The table below lists the band gap, bulk modulus, Debye temperature and effective electron mass of 14 crystals that contain phosphorus, calculated with PBEsol in the unnamed code.

```json
[
  {"crystal": "Ga3As2PO12 (C2)", "band gap (eV)": 3.49, "bulk modulus (GPa)": 35, "elastic Debye temperature (K)": 330.3, "electron mass (mₑ)": 0.5},
  {"crystal": "Ba2SbPO6 (Fm-3m)", "band gap (eV)": 1.88, "bulk modulus (GPa)": 153, "elastic Debye temperature (K)": 469.4, "electron mass (mₑ)": 0.4},
  {"crystal": "Al3GaInP5 (R3m)", "band gap (eV)": 1.04, "bulk modulus (GPa)": 82, "elastic Debye temperature (K)": 435.7, "electron mass (mₑ)": 0.4},
  {"crystal": "Al7As6P (R3)", "band gap (eV)": 1.35, "bulk modulus (GPa)": 74, "elastic Debye temperature (K)": 396.9, "electron mass (mₑ)": 0.3},
  {"crystal": "Cd2As3P (C2)", "band gap (eV)": 0.41, "bulk modulus (GPa)": 46, "elastic Debye temperature (K)": 230.1, "electron mass (mₑ)": 0.2},
  {"crystal": "Al2In3P5 (I-4m2)", "band gap (eV)": 1.21, "bulk modulus (GPa)": 75, "elastic Debye temperature (K)": 354.7, "electron mass (mₑ)": 0.2},
  {"crystal": "Al5Sb3P2 (R3m)", "band gap (eV)": 0.31, "bulk modulus (GPa)": 63, "elastic Debye temperature (K)": 340.7, "electron mass (mₑ)": 0.1},
  {"crystal": "LiBiPCl (Pmn2_1)", "band gap (eV)": 0.56, "bulk modulus (GPa)": 30, "elastic Debye temperature (K)": 222.8, "electron mass (mₑ)": 0.1},
  {"crystal": "Al3GaSb3P (R3m)", "band gap (eV)": 0.37, "bulk modulus (GPa)": 59, "elastic Debye temperature (K)": 306.7, "electron mass (mₑ)": 0.1},
  {"crystal": "Mg2Ge2As3P (C2)", "band gap (eV)": 0.93, "bulk modulus (GPa)": 59, "elastic Debye temperature (K)": 298.5, "electron mass (mₑ)": 0.1},
  {"crystal": "Ga2In3P5 (Imm2)", "band gap (eV)": 0.85, "bulk modulus (GPa)": 73, "elastic Debye temperature (K)": 338.4, "electron mass (mₑ)": 0.1},
  {"crystal": "Al3In5As4P4 (Cm)", "band gap (eV)": 0.64, "bulk modulus (GPa)": 67, "elastic Debye temperature (K)": 309.8, "electron mass (mₑ)": 0.1},
  {"crystal": "GaIn6P7 (R3m)", "band gap (eV)": 0.46, "bulk modulus (GPa)": 68, "elastic Debye temperature (K)": 306.2, "electron mass (mₑ)": 0.1},
  {"crystal": "Ga6As5P (P3m1)", "band gap (eV)": 0.57, "bulk modulus (GPa)": 72, "elastic Debye temperature (K)": 345.0, "electron mass (mₑ)": 0.1}
]
```

The Debye temperature was highest for Ba2SbPO6 (469.4 K) and lowest for LiBiPCl (222.8 K). There was a general trend in the table for the Debye temperature to be higher when the bulk modulus was higher. GaIn6P7 and Ga3As2PO12 went against the tendency. The bulk modulus was higher for GaIn6P7 (68 GPa) than for Ga3As2PO12 (35 GPa), while the Debye temperature of GaIn6P7 (306.2 K) was lower than that of Ga3As2PO12 (330.3 K).